The table lists mean nearest-neighbour distance, density and Young's modulus for 14 crystals that contain aluminium. All values are calculated with PBEsol in VASP 6.6.1.

| crystal | mean nearest-neighbour distance (Å) | density (g/cm³) | Young's modulus (GPa) |
|---|---|---|---|
| Sc2AlN3 (C2/c) | 2.1249 | 4.257 | 388.79 |
| Al2GaInN4 (P2/m) | 2.0846 | 6.313 | 356.03 |
| Sc3Al2InN6 (Pmm2) | 2.1262 | 5.087 | 348.45 |
| ZrTaAlC (P-6m2) | 2.3880 | 8.397 | 269.63 |
| AlB2P3 (Imm2) | 2.0327 | 2.768 | 225.14 |
| MgAl4HgO8 (F-43m) | 1.9502 | 5.340 | 192.68 |
| Zr3Al3NiCu2 (P-62m) | 2.5583 | 6.237 | 190.39 |
| AlFe2Co (P4/mmm) | 2.4358 | 7.242 | 166.65 |
| YAlRh3 (cubic perovskite) | 2.4104 | 7.991 | 106.62 |
| Al3AsPN (P3m1) | 2.1486 | 3.165 | 99.81 |
| Al3In2AsP4 (Imm2) | 2.4088 | 3.723 | 98.95 |
| Al2InAs3 (I-4m2) | 2.4929 | 4.436 | 87.88 |
| Al2GaInSb4 (R3m) | 2.6784 | 4.952 | 67.45 |
| ScHfAl (P4/nmm) | 2.9211 | 6.492 | 62.53 |

- Sc2AlN3 tops the table in Young's modulus with 388.79 GPa, and ScHfAl comes last with 62.53 GPa.
- Mean nearest-neighbour distance tends to fall as Young's modulus rises in this table.
- For Zr3Al3NiCu2 the Young's modulus is higher than for Al3In2AsP4 (190.39 GPa, 98.95 GPa), but the mean nearest-neighbour distance is larger (2.5583 Å, 2.4088 Å).
- Crystals that contain nitrogen (4 of them) average 298.27 GPa in Young's modulus, against 146.79 GPa for the others.
- Young's modulus hardly separates MgAl4HgO8 and Zr3Al3NiCu2 (192.68 GPa, 190.39 GPa), but mean nearest-neighbour distance does (1.9502 Å, 2.5583 Å).